For 9 crystals of space group F-43m, we calculated the formation energy and volume per atom with LDA, using GPAW. The results are collected in the table. The mean atomic mass follows from the formula of each crystal, so it is not a calculated result. LDA usually gives volumes slightly smaller than measured, and so densities slightly too high.

| crystal | formation energy (eV/atom) | volume per atom (Å³) | mean atomic mass (u) |
|---|---|---|---|
| BaSrHfTiO6 | -3.595 | 12.8 | 54.7 |
| SrHfTiPbO6 | -3.153 | 12.6 | 61.7 |
| In5CuSe8 | -0.461 | 24.2 | 90.7 |
| ZrInNi4 | -0.453 | 12.8 | 73.5 |
| TaMnAlRu | -0.440 | 13.4 | 91.0 |
| Ga2AsP | -0.342 | 21.2 | 61.3 |
| BaCdFeH6 | -0.302 | 10.2 | 34.6 |
| TiAlRuW | -0.163 | 14.2 | 89.9 |
| InAlSb2 | -0.114 | 30.7 | 96.3 |

The largest volume per atom in the table belongs to InAlSb2 and the smallest volume per atom to BaCdFeH6. If you compare the mean atomic mass and the volume per atom column, you will see that a higher mean atomic mass mostly goes with a larger volume per atom.

One exception is ZrInNi4, whose mean atomic mass of 73.5 u is higher than the 61.3 u of Ga2AsP, whilst its volume per atom, 12.8 Å³, is smaller than 21.2 Å³. If you split the table into the 3 crystals that contain indium and the rest, the mean volume per atom is 22.6 Å³ for the first group and 14.1 Å³ for the second. In5CuSe8 and TaMnAlRu have nearly the same mean atomic mass (90.7 u and 91.0 u), but their volume per atom differs clearly: 24.2 Å³ against 13.4 Å³.